Calculated elastic constant C13, maximum zone-centre phonon frequency without LO shift and elastic constant C12 for crystals that contain indium

Each row gives elastic constant C13, maximum zone-centre phonon frequency without LO shift and elastic constant C12 for one of 17 crystals that contain indium. The numbers were calculated with SevenNet-0+D3(BJ), using SevenNet 0.13.0.

| crystal | structure | C13 (GPa) | max. phonon at Γ, no LO shift (cm⁻¹) | C12 (GPa) |
|---|---|---|---|---|
| GaInTeSe | R3m | 16.92 | 235.9 | 20.40 |
| Ga2In2Se3S | P3m1 | 13.19 | 264.8 | 30.60 |
| InSe | R3m | 11.93 | 235.0 | 31.17 |
| In6BSb7 | R3 | 32.92 | 479.7 | 34.56 |
| In2SeS | P-3m1 | 16.85 | 279.9 | 35.47 |
| InS | P6_3/mmc | 15.28 | 306.6 | 35.74 |
| AlGa3In2Sb6 | P3m1 | 33.54 | 288.5 | 36.92 |
| In3As2P | I-4m2 | 44.51 | 302.5 | 37.22 |
| Ga7InS8 | P3m1 | 8.81 | 336.3 | 37.51 |
| CaInAs | P3m1 | 36.21 | 179.3 | 40.04 |
| AlInCu2O4 | P-3m1 | 110.79 | 758.3 | 81.57 |
| GaInCu2O4 | P-3m1 | 113.49 | 738.8 | 90.89 |
| Ga2InBiO6 | P-3m1 | 135.48 | 621.0 | 124.30 |
| In3BiO6 | R3 | 97.22 | 557.4 | 137.10 |
| La2TiInO6 | R-3 | 93.65 | 529.4 | 148.89 |
| La2InFeO6 | R-3 | 90.78 | 626.2 | 154.48 |
| Al2GaInO6 | P-6m2 | 92.53 | 834.4 | 258.82 |

The elastic constant C13 ranges from 8.81 GPa for Ga7InS8 to 135.48 GPa for Ga2InBiO6. The elastic constant C13 tends to follow the elastic constant C12. Higher values of one mostly come with higher values of the other. The tendency does not hold for Ga7InS8 compared with GaInTeSe. Ga7InS8 has the higher elastic constant C12, 37.51 GPa against 20.40 GPa. Its elastic constant C13 of 8.81 GPa is still lower than the 16.92 GPa of GaInTeSe. The 7 crystals that contain oxygen have a mean elastic constant C13 of 104.85 GPa. The others average 23.02 GPa.